FLEUR was used with LDA (VWN) to calculate the density of states near the Fermi level and Fermi velocity of 8 crystals with the Heusler structure. The table gives the results. The geometries were not relaxed in these runs. They had been relaxed with PBEsol before. Unlike the other columns, the mean atomic mass is fixed by the formula. It was not calculated.

```
crystal,mean atomic mass (u),DOS within 0.2 eV of the Fermi level (states/eV per atom),mean Fermi velocity (×10⁵ m/s)
Ni2CuSn,75,0.5,6.4
La2MgTl,127,1.0,2.4
FeOs2Sn,139,1.1,2.7
Ni2AuSn,108,0.5,6.7
YbInAu2,170,1.2,3.4
ScNi2Sb,71,0.5,3.8
NiRuGe2,76,0.9,3.7
Ni2AgSn,86,0.5,6.4
```

In most pairs of crystals, the one with the higher density of states near the Fermi level has the lower Fermi velocity. Check YbInAu2 and La2MgTl for yourself. YbInAu2 has the higher density of states near the Fermi level (1.2 states/eV per atom, against 1.0 states/eV per atom for La2MgTl), yet its Fermi velocity (3.4 ×10⁵ m/s) is higher than that of La2MgTl (2.4 ×10⁵ m/s).